The data set covers 17 point defects in crystals that contain sulfur. For each crystal it gives density of states near the Fermi level and change in volume per atom, calculated with PBEsol using the unnamed plane-wave code.

| crystal | crystal structure | defect | DOS within 0.4 eV of the Fermi level (states/eV per atom) | change in volume (%) |
|---|---|---|---|---|
| CuAsS | Pnma | Mn-doped, cell of 24 atoms | 0.22 | 0.77 |
| Sn4TeSe2S5 | Cm | Sb-doped, cell of 24 atoms | 0.23 | 1.54 |
| CuPtAsS2 | Cmc2_1 | Sb-doped, cell of 30 atoms | 0.23 | 3.44 |
| Ir3S8 | R-3 | Cl-doped, cell of 33 atoms | 0.24 | 0.98 |
| Re3MoTe4S4 | R3m | Bi-doped, cell of 48 atoms | 0.30 | 3.90 |
| Sr2FeCuSO3 | P4/nmm | 25% Y | 0.30 | -2.90 |
| SnSb2Te2S2 | R-3m | 14.3% Ag | 0.30 | -1.33 |
| Cu3AsS4 | I-42m | Sb-doped, cell of 32 atoms | 0.33 | 2.38 |
| Nb3S4 | P6_3/m | Sb-doped, cell of 28 atoms | 0.35 | 4.00 |
| ScS | rock salt | Y-doped, cell of 54 atoms | 0.49 | 0.77 |
| TiS | NiAs type | 4.17% Se | 0.56 | 0.64 |
| Co5NiS8 | F-43m | Au-doped, cell of 56 atoms | 0.58 | 1.51 |
| Mn2SeS | C2/m | Br-doped, +3.6% biaxial strain in the (11-20) plane, cell of 36 atoms | 0.59 | 0.55 |
| CoNi2S4 | spinel | Bi-doped, cell of 28 atoms | 0.59 | 8.35 |
| CoS2 | Pa-3 | 6.25% Se | 0.60 | 1.19 |
| ZnCuS2 | P3m1 | 25% P, +2% biaxial strain in the (0001) plane | 0.66 | 0.30 |
| CoS | NiAs type | Ni-doped, cell of 36 atoms | 0.79 | 0.41 |

In this table, density of states near the Fermi level and change in volume per atom show no clear relation.